Crystals of space group I-42d compared by minimum direct gaps

Calculations with GLLB-SC in GPAW 26.7.0 give the minimum direct gaps shown here. The set holds 12 crystals of space group I-42d. Structure relaxation was done separately, with r2SCAN. The mean atomic mass is not a calculated result. It follows from the formula.

| crystal | mean atomic mass (u) | minimum direct gap (eV) |
|---|---|---|
| SiO2 | 20.0 | 10.335 |
| Mg2SeS | 39.9 | 5.547 |
| SiS2 | 30.7 | 5.424 |
| KGaSe2 | 66.7 | 3.308 |
| InAlN2 | 42.5 | 2.618 |
| AlAgSe2 | 73.2 | 2.578 |
| SiTe2 | 94.4 | 2.471 |
| ZnSiP2 | 38.9 | 2.242 |
| CdGeP2 | 61.7 | 1.578 |
| MgSnAs2 | 73.2 | 1.363 |
| SiGe2Sn | 73.0 | 0.850 |
| InAgSe2 | 95.2 | 0.619 |

Look at minimum direct gap and mean atomic mass side by side. A larger minimum direct gap usually comes with a lower mean atomic mass. Not every crystal fits. KGaSe2 has a larger minimum direct gap than ZnSiP2 (3.308 eV against 2.242 eV), but a higher mean atomic mass (66.7 u against 38.9 u). This is not the only exception. AlAgSe2 has a larger minimum direct gap than CdGeP2, at 2.578 eV against 1.578 eV. But the mean atomic mass of AlAgSe2 is higher than that of CdGeP2: 73.2 u compared with 61.7 u. InAlN2 and AlAgSe2 have nearly the same minimum direct gap, 2.618 eV and 2.578 eV. Their mean atomic mass differs clearly: 42.5 u against 73.2 u. At the top of the range is SiO2, with the largest minimum direct gap: 10.335 eV. At the bottom is InAgSe2, with 0.619 eV.